Work function and density of states near the Fermi level of films that contain zirconium

Below are work function and density of states near the Fermi level of 20 films that contain zirconium. All values were calculated with HSE06 in the unnamed plane-wave code. Geometries come from an earlier relaxation with r2SCAN.

```
crystal             crystal structure    film  work function (eV)  DOS within 0.2 eV of the Fermi level (states/eV per atom)
ZrPd7As2(100)                  I4/mmm   8.1 Å                 4.5                                                       0.34
YZrN2(10-10)                     R-3m   9.5 Å                 3.8                                                       0.25
Zr2WSi2(100)                   P4/mbm  13.3 Å                 3.9                                                       0.54
Zr6ZnSb2(10-10)                 P-62m  13.2 Å                 3.6                                                       0.66
Zr6GeBi2(10-10)                 P-62m  13.2 Å                 3.7                                                       0.58
Zr2TaGe2(101)                  P4/mbm   9.9 Å                 3.8                                                       0.44
Zr2TaSiC4(11-20)                 P3m1   8.5 Å                 3.1                                                       0.22
Zr3O2(10-11)                     R-3c  13.8 Å                 2.8                                                       0.34
ZrB2(10-11)                    P6/mmm   6.5 Å                 4.0                                                       0.23
Zr3NbC2N2(11-20)                 R-3m   6.4 Å                 3.2                                                       0.36
ZrCoBC(100)                    P4/nmm   5.0 Å                 4.3                                                       0.39
ZrHfSn(10-10)                   P-62m   6.7 Å                 3.9                                                       0.85
Zr4AgAu(110)                   P4/mmm   9.2 Å                 3.8                                                       1.05
Zr3Ti3SiGe2(10-10)              P-62m  18.2 Å                 3.5                                                       0.49
ZrNi2Si2(100)                  I4/mmm   7.5 Å                 4.6                                                       0.54
ZrAg5(110)                     P4/mmm   6.2 Å                 4.0                                                       0.38
ZrO(10-10)                      P-62m   7.6 Å                 3.5                                                       0.37
Zr3AlIn2(110)                  P4/mmm   6.5 Å                 3.9                                                       0.80
Zr2S(11-20)                 CdI2 type   3.5 Å                 3.6                                                       1.07
Zr2Sb(100)                     I4/mmm   8.2 Å                 3.7                                                       0.85
```

Sorting by density of states near the Fermi level gives no clear trend in work function. Zr2S(11-20) has the highest density of states near the Fermi level at 1.07 states/eV per atom. Zr2TaSiC4(11-20) has the lowest density of states near the Fermi level at 0.22 states/eV per atom. Crystals that contain carbon (3 of them) average 0.32 states/eV per atom in density of states near the Fermi level. The others average 0.58 states/eV per atom.